# Volume per atom, density and formation energy for crystals that contain vanadium

Below are volume per atom, density and formation energy of 14 crystals that contain vanadium, all computed with PBEsol in Quantum ESPRESSO.

| crystal | structure | volume per atom (Å³) | density (g/cm³) | formation energy (eV/atom) |
|---|---|---|---|---|
| NbV5Ni2 | P-4m2 | 12.9 | 7.500 | -0.124 |
| TaVS5 | C2/m | 30.8 | 3.021 | -0.431 |
| VIr3 | Cu3Au type | 13.7 | 19.081 | -0.486 |
| TiTaV2Si8 | C222 | 13.3 | 5.792 | -0.571 |
| VTl3S4 | I-43m | 25.6 | 6.415 | -0.592 |
| TaNb2VC2N2 | Pm | 10.4 | 9.371 | -0.777 |
| Zr4VC5 | R-3m | 11.9 | 6.651 | -0.789 |
| VIr3O6 | R3 | 10.6 | 11.322 | -0.847 |
| Nb4V2C3N3 | C2/m | 10.1 | 7.538 | -0.879 |
| TiV2MoN4 | P-3m1 | 9.0 | 6.979 | -1.250 |
| Ti2VCN2 | Immm | 9.2 | 5.643 | -1.423 |
| BiVO4 | Cmmm | 12.7 | 7.076 | -1.690 |
| Li7VO6 | R3 | 8.5 | 2.737 | -2.079 |
| VO2 | P2_1/c | 9.0 | 5.099 | -2.376 |

By and large, the crystals with the higher formation energy are also those with the larger volume per atom. Against this tendency, the formation energy of NbV5Ni2 exceeds that of VTl3S4 (-0.124 eV/atom against -0.592 eV/atom), while its volume per atom is smaller: 12.9 Å³ against 25.6 Å³. Mean volume per atom: 18.2 Å³ for the 3 crystals that contain tantalum, 12.1 Å³ for the rest.